## Crystals of space group R-3: elastic constant C11, elastic constant C44 and maximum zone-centre phonon frequency without LO shift

9 crystals of space group R-3 with their elastic constant C11, elastic constant C44 and maximum zone-centre phonon frequency without LO shift, calculated with PBEsol in Quantum ESPRESSO 7.5.

| crystal | C11 (GPa) | C44 (GPa) | max. phonon at Γ, no LO shift (cm⁻¹) |
|---|---|---|---|
| ZrCu2WO6 | 338 | 62 | 802.13 |
| Li2VSbO6 | 283 | 115 | 796.93 |
| Li2NbBiO6 | 227 | 90 | 754.89 |
| TiZnO3 | 337 | 38 | 690.35 |
| NaAsF6 | 15 | 14 | 669.47 |
| KAsF6 | 7 | 7 | 665.74 |
| LiAsF6 | 31 | 19 | 665.04 |
| LiBiO3 | 167 | 7 | 543.84 |
| LiNbS3 | 86 | 20 | 397.56 |

Mostly, a crystal with a higher maximum zone-centre phonon frequency without LO shift also has a higher elastic constant C44. An exception is KAsF6: its maximum zone-centre phonon frequency without LO shift is higher than that of LiNbS3 (665.74 cm⁻¹ against 397.56 cm⁻¹), yet its elastic constant C44 is lower (7 GPa against 20 GPa). With one element replaced down its group (LiAsF6 665.04 cm⁻¹, NaAsF6 669.47 cm⁻¹, KAsF6 665.74 cm⁻¹), maximum zone-centre phonon frequency without LO shift does not change in one direction. Whether each of these crystals can be made is not shown by such calculations, and some are known only on paper.